Listed below are the ionisation energy and minimum direct gap of 12 films that contain silicon, as calculated with r2SCAN in the unnamed code.

```
crystal          crystal structure                   film  ionisation energy (eV)  minimum direct gap (eV)
Rb2SiI5Br(100)                I4mm                  7.9 Å                   6.009                      1.1
SrCu2SiS4(100)               I-42m                 15.3 Å                   4.884                      1.7
SiGe5(010)                    Imm2       12.1 Å, H-capped                   4.479                      1.2
LaTaSiGeO8(100)              I-4m2                  3.5 Å                   6.957                      2.4
LaCoSi(100)                 P4/nmm                  4.0 Å                   3.009                      0.4
CdSiN2(010)                 Pna2_1                 16.7 Å                   5.743                      2.2
Si2SO3(100)                      –  8 Å, S at the surface                   4.643                      2.1
MgSiO3(001)                   C2/m                 22.2 Å                   6.274                      3.5
Si3Ge2(001)                   C2/m       10.7 Å, H-capped                   5.006                      1.5
Si9Pb(11-20)                   R3m                  5.9 Å                   4.074                      0.3
SiGe2Sn(100)                Pmn2_1        6.2 Å, H-capped                   4.816                      1.6
Si5C(100)                    I-4m2        3.6 Å, H-capped                   4.490                      1.2
```

At the top end of the ionisation energy range stands LaTaSiGeO8(100) with 6.957 eV. The bottom end is LaCoSi(100) with 3.009 eV. Sorting by ionisation energy brings out a trend: the minimum direct gap is mostly larger where the ionisation energy is higher, even if not in every case. Against this tendency, Rb2SiI5Br(100) has a higher ionisation energy than Si2SO3(100) (6.009 eV against 4.643 eV) but a smaller minimum direct gap (1.1 eV against 2.1 eV). Of the entries, 3 contain oxygen. Their mean ionisation energy is 5.958 eV, while the remaining crystals average 4.723 eV.